**Fermi velocity, Debye temperature and elastic constant C44 of crystals of two elements**

Each row of the table is one of 6 crystals of two elements, and the columns give the Fermi velocity, Debye temperature and elastic constant C44. All values come from calculations with SCAN, run in VASP.

```
crystal   structure  mean Fermi velocity (×10⁵ m/s)  elastic Debye temperature (K)  C44 (GPa)
ZrRu      CsCl type                           7.697                            410      75.74
GaAu3    Cu3Au type                           9.872                             54       2.40
MgAu3    Cu3Au type                          10.505                            163      28.12
ZrN       rock salt                          10.521                            668     122.55
VC        rock salt                           4.926                           1033     247.38
TaC       rock salt                          10.059                            590     188.33
```

Looking at the elastic constant C44 and the Debye temperature side by side, the two tend to rise together. Not every pair follows the trend. TaC, whose elastic constant C44 is higher than that of ZrN (188.33 GPa versus 122.55 GPa), has a Debye temperature of 590 K, which is lower than the 668 K found for ZrN. The highest Debye temperature in the table belongs to VC, at 1033 K. The lowest belongs to GaAu3, at 54 K.